Lattice parameter a, formation energy and density of crystals of the WC type

The table below lists the lattice parameter a, formation energy and density of 11 crystals of the WC type. All values were calculated with LAK using VASP 6.6.1.

```
crystal   a (Å)  formation energy (eV/atom)  density (g/cm³)
MoP      3.2608                     -0.6355             7.14
MoN      2.8892                     -0.3313             8.78
TiAl     2.9069                     -0.2786             3.67
NbAl     2.9592                     -0.2620             5.62
TaAl     2.9478                     -0.2590             9.88
VAl      2.7575                     -0.2533             4.44
MoC      2.9340                     -0.1290             8.46
IrRu     2.7540                     -0.0466            16.99
AlP      3.5716                     -0.0165             2.90
PtRu     2.7985                      0.1150            16.33
InN      3.2508                      0.4347             7.94
```

If we compare the density with the formation energy, no clear pattern appears in this set of crystals. The formation energy of InN, 0.4347 eV/atom, is the highest in the table, while that of MoP, -0.6355 eV/atom, is the lowest.